**Minimum direct gaps for a set of crystals that contain indium**

We calculated the minimum direct gaps of 17 crystals that contain indium with HSE06. The calculations used VASP 6.6.1. The table gives the results. The crystal structures were relaxed with PBEsol beforehand. The mean atomic mass follows directly from the composition. It is not computed.

| crystal | structure | minimum direct gap (eV) | mean atomic mass (u) |
|---|---|---|---|
| ScAlInN3 | Imm2 | 3.356 | 38.1 |
| ScInN2 | Pmma | 2.146 | 46.9 |
| ScAlInN3 | P2_1 | 3.866 | 38.1 |
| YScInN3 | Imm2 | 2.722 | 48.5 |
| Al3InAs4 | P-43m | 2.191 | 61.9 |
| Ga4InSbAs4 | R3m | 0.231 | 81.5 |
| InAgSe2 | P-4m2 | 0.710 | 95.2 |
| Al2InN3 | Immm | 3.875 | 35.1 |
| GaIn4P5 | Imm2 | 1.643 | 68.4 |
| CsInS2 | R-3m | 3.127 | 78.0 |
| Al3InO6 | R3 | 5.543 | 29.2 |
| AlIn2Sb3 | P3m1 | 1.012 | 103.7 |
| Al2InAs2N | I-4m2 | 0.415 | 55.4 |
| AlGaIn2P4 | Pmm2 | 2.247 | 56.3 |
| YSc2InN4 | P4mm | 1.416 | 43.7 |
| Al4GaIn3O12 | R3 | 4.480 | 35.7 |
| ScGa2InN4 | P-42m | 3.008 | 44.4 |

Al3InO6 has the largest minimum direct gap, 5.543 eV. Ga4InSbAs4 has the smallest minimum direct gap, 0.231 eV. The mean atomic mass largely runs against the minimum direct gap. Crystals with a larger minimum direct gap mostly show a lower mean atomic mass. An exception is CsInS2. Its minimum direct gap of 3.127 eV is larger than the 1.416 eV of YSc2InN4. Its mean atomic mass of 78.0 u is higher than the 43.7 u of YSc2InN4. The 3 crystals that contain arsenic have a mean minimum direct gap of 0.946 eV. The others have a mean of 2.796 eV.